### Computed minimum direct gap and effective electron mass for crystals that contain silicon

Calculations with SCAN in VASP 6.6.1 were carried out for 9 crystals that contain silicon. The resulting minimum direct gap and effective electron mass are summarized in the table. The calculations were carried out on structures that had already been relaxed with r2SCAN. Unlike the other quantities, the mean atomic mass was not calculated but derived from the formula.

| crystal | structure | minimum direct gap (eV) | mean atomic mass (u) | electron mass (mₑ) |
|---|---|---|---|---|
| SrHfSi3O9 | P-6c2 | 5.49 | 35 | 0.513 |
| HfSi3Ge2N8 | Pm | 3.01 | 37 | 0.389 |
| Sc2Si2O7 | C2/m | 5.12 | 23 | 1.939 |
| SiGeO4 | P2_1/c | 3.80 | 27 | 0.375 |
| HfSi3PbO9 | P-6c2 | 4.08 | 44 | 1.607 |
| Si3Sn9O16 | C222 | 1.51 | 50 | 0.492 |
| HgSiH2O4 | Pmc2_1 | 1.06 | 37 | 0.323 |
| In4SiO8 | C2/m | 1.85 | 47 | 0.248 |
| Y2Si2O7 | C2/m | 5.36 | 31 | 0.540 |

The largest minimum direct gap in the table is found for SrHfSi3O9 (5.49 eV), and the smallest minimum direct gap for HgSiH2O4 (1.06 eV). A broad positive relation between minimum direct gap and effective electron mass is seen: the crystals with a larger minimum direct gap mostly show a larger effective electron mass.

The tendency does not hold for SrHfSi3O9 and Sc2Si2O7. With a minimum direct gap of 5.49 eV, SrHfSi3O9 exceeds Sc2Si2O7 (5.12 eV), but its effective electron mass, 0.513 mₑ, is smaller than that of Sc2Si2O7, 1.939 mₑ. The tendency is also broken by SiGeO4 and Si3Sn9O16. The minimum direct gap of SiGeO4 (3.80 eV) is larger than that of Si3Sn9O16 (1.51 eV), but the effective electron mass of SiGeO4 (0.375 mₑ) is smaller than the 0.492 mₑ reported for Si3Sn9O16.